The table lists the effective electron mass, band gap and effective hole mass of 12 crystals that contain scandium, calculated with PBEsol in CP2K.

```
crystal       structure  electron mass (mₑ)  band gap (eV)  hole mass (mₑ)
ScGaIn4N6          C2/m                0.10            0.4            0.56
ScAlIn2N4          R-3m                0.47            1.7            0.56
Sc4GaInN6            Cm                0.25            1.1            0.40
ScGa2In3N6         C2/m                0.14            1.0            0.59
Y2Sc3Al3InN9       P31m                0.36            0.9            0.48
ScInCu2O4         P-31m                0.62            1.1            2.94
Sc3BiS2O4          Amm2                0.95            1.6            1.06
ScInO3              R-3                0.44            2.8            2.45
Sc4InN5            I4/m                0.56            0.9            0.44
YSc3Al3In2N9       P31m                0.49            1.5            0.76
ScNbO4             P2/c                1.66            3.4            2.40
LaScTa2O8           I-4                3.55            3.8            1.70
```

- Most crystals with a larger band gap also show a larger effective electron mass.
- The tendency does not hold for ScInO3 and ScInCu2O4. Although ScInO3 has the larger band gap, 2.8 eV against 1.1 eV, its effective electron mass of 0.44 mₑ is smaller than the 0.62 mₑ of ScInCu2O4.
- Averaged over the 9 crystals that contain indium, the effective electron mass is 0.38 mₑ. Over the remaining crystals it is 2.05 mₑ.
- Of all entries, LaScTa2O8 has the largest effective electron mass (3.55 mₑ). The smallest belongs to ScGaIn4N6 (0.10 mₑ).

Caveat: these results do not establish that every crystal here can be made. Some exist only on paper.